The values in this table come from r2SCAN calculations in VASP 6.6.1 and cover the work function and density of states near the Fermi level of 6 films that contain rubidium. A relaxation with PBEsol precedes these calculations and supplies the crystal structures.

| crystal | crystal structure | film | work function (eV) | DOS within 0.2 eV of the Fermi level (states/eV per atom) |
|---|---|---|---|---|
| CsRb3(110) | Fm-3m | 12.0 Å | 2.2 | 0.90 |
| Cs5Rb2Y7(10-10) | – | 8 Å, Rb at the surface | 2.3 | 1.55 |
| RbHg2(100) | Imma | 5.3 Å | 2.5 | 0.56 |
| Cs2Rb3O10(100) | – | 10 Å, Cs at the surface | 3.7 | 1.95 |
| Rb3Ba2O10(100) | – | 10 Å, Ba at the surface | 3.8 | 1.82 |
| Rb3K2O10(100) | – | 10 Å, K at the surface | 4.3 | 2.02 |

The highest density of states near the Fermi level belongs to Rb3K2O10(100) (2.02 states/eV per atom), the lowest to RbHg2(100) (0.56 states/eV per atom). A higher density of states near the Fermi level tends to go with a larger work function in this table.

The tendency does not hold between CsRb3(110) and RbHg2(100): the density of states near the Fermi level is 0.90 states/eV per atom for CsRb3(110) and 0.56 states/eV per atom for RbHg2(100), but the work function is 2.2 eV for CsRb3(110) and 2.5 eV for RbHg2(100), so CsRb3(110) has the smaller work function. The 3 crystals that contain oxygen have a mean density of states near the Fermi level of 1.93 states/eV per atom, the others a mean of 1.00 states/eV per atom.